Films that contain germanium and their calculated mean nearest-neighbour distance and surface energy

The mean nearest-neighbour distance and surface energy given below for 14 films that contain germanium come from calculations with PET-OMAD-S in UPET.

\begin{tabular}{lrrrr}
\hline
crystal & crystal structure & film & mean nearest-neighbour distance (Å) & surface energy (J/m²) \\
\hline
Si2GeN4(010) & P2\_1/m & 5.9 Å & 1.6894 & 2.47 \\
Ge3N4(0001) & P6\_3/m & 6.1 Å & 1.7790 & 2.04 \\
SiGe5C2(11-20) & P3m1 & 7.2 Å & 2.1117 & 0.77 \\
Si2Ge2SnC(010) & Imm2 & 3.9 Å & 2.2659 & 0.85 \\
CdGeAsP(11-20) & R3m & 4.1 Å & 2.3378 & 0.44 \\
Pt4SiGe(010) & C2/m & 4.0 Å & 2.3864 & 1.67 \\
Ru2SiGe(100) & P2\_1 & 14.3 Å & 2.4231 & 2.05 \\
PtGe(010) & Pnma & 5.6 Å & 2.4659 & 1.37 \\
PdGe(001) & Pnma & 6.3 Å & 2.4746 & 1.27 \\
PtGe2(010) & Pnnm & 15.5 Å & 2.4789 & 1.23 \\
SiGe2Pb(11-20) & R3m & 8.3 Å & 2.4822 & 0.71 \\
HfPtGe2(100) & Pmn2\_1 & 7.6 Å & 2.5792 & 1.45 \\
HfTiGe2(010) & P2\_1/m & 11.4 Å & 2.5877 & 1.65 \\
TaGe2(0001) & P6\_222 & 4.5 Å & 2.6011 & 1.71 \\
\hline
\end{tabular}

At one end of the range sits TaGe2(0001), whose mean nearest-neighbour distance is 2.6011 Å, and at the other end sits Si2GeN4(010), with 1.6894 Å. Within this table, the mean nearest-neighbour distance and the surface energy show no clear relation to each other.